The following 13 sulfur-doped crystals were calculated with r2SCAN. The program was the unnamed code. The table shows their substitution energy, gap between filled and empty levels and change in volume per atom.

```
crystal     crystal structure                     defect  substitution energy (eV)  gap between filled and empty levels (eV)  change in volume (%)
CaV2O6                   C2/m  S-doped, cell of 54 atoms                       2.8                                       2.3                  2.58
CdTe                 wurtzite  S-doped, cell of 36 atoms                      −0.3                                       1.1                 −1.76
ScVO4                I4_1/amd  S-doped, cell of 36 atoms                       4.1                                       2.3                  3.36
MgScGaSnN4                 Pm  S-doped, cell of 32 atoms                       0.1                                       0.0                  4.38
MgTi2O5                  Cmcm  S-doped, cell of 48 atoms                       4.8                                       2.4                  2.42
Sr3V2O8                  R-3m  S-doped, cell of 52 atoms                       3.1                                       3.4                  2.82
LaVO4                  P2_1/c  S-doped, cell of 24 atoms                       3.4                                       3.1                  3.95
In2SbAs                 I-42d  S-doped, cell of 32 atoms                       0.1                                       0.0                  0.42
SrN6                     Fddd  S-doped, cell of 42 atoms                       1.1                                       1.5                  2.51
Al7As5P2                  R3m  S-doped, cell of 42 atoms                       0.5                                       0.0                 −0.70
SiB3                     Imma  S-doped, cell of 32 atoms                      −0.4                                       0.9                  0.84
ZnSnAs2                 I-42d  S-doped, cell of 32 atoms                       0.1                                       0.0                  0.26
Sc2GaIn2N5                 Cm  S-doped, cell of 30 atoms                       1.6                                       0.0                  5.73
```

The substitution energy and the gap between filled and empty levels tend to rise together. Where the substitution energy is higher, the gap between filled and empty levels is mostly larger too. S-doped Al7As5P2 is an exception. Its substitution energy is higher than that of S-doped CdTe (0.5 eV against −0.3 eV). Yet its gap between filled and empty levels, 0.0 eV, is smaller than that of S-doped CdTe, 1.1 eV. Of the crystals listed, 5 contain oxygen. Their mean gap between filled and empty levels is 2.7 eV. The mean for the remainder is 0.4 eV. We treat neutral defects only. The energies assume that atoms are exchanged with the pure elements.